**Point defects in crystals that contain bismuth: maximum atomic spin moment and maximum gap near the Fermi level**

The table below lists maximum atomic spin moment and maximum gap near the Fermi level for 6 point defects in crystals that contain bismuth, calculated with HSE06 in VASP 6.6.1. Structural relaxation was done beforehand with PBE+D3(BJ).

```
crystal,crystal structure,defect,max. spin moment of an atom (μB),max. gap near the Fermi level (eV)
Bi2SeO5,Aem2,"Sn-doped, cell of 32 atoms",0.45,1.56
BiTeCl,P6_3mc,"12.5% Sb, +4.5% biaxial strain in the (0001) plane",0.27,0.65
BiI,C2/m,"Sn-doped, cell of 24 atoms",0.26,0.46
Bi2Sb2Te3Se3,R3m,"Sb vacancy (site 2 of 2), cell of 29 atoms",0.16,0.38
Bi2Te2Se,R-3m,"Se-on-Bi antisite, cell of 35 atoms",0.11,0.29
BiSbTe2Se,R3m,"Sb vacancy (next to 3 Se and 3 Te), cell of 29 atoms",0.08,0.51
```

The maximum gap near the Fermi level is largest for Sn-doped Bi2SeO5, with 1.56 eV, and smallest for the Se-on-Bi antisite in Bi2Te2Se, with 0.29 eV. There is a tendency for maximum gap near the Fermi level and maximum atomic spin moment to go up together, with some exceptions. For the Sb vacancy in BiSbTe2Se and the Sb vacancy in Bi2Sb2Te3Se3 the order is different: the Sb vacancy in BiSbTe2Se has the larger maximum gap near the Fermi level (0.51 eV versus 0.38 eV), while its maximum atomic spin moment (0.08 μB) is smaller than that of the Sb vacancy in Bi2Sb2Te3Se3 (0.16 μB).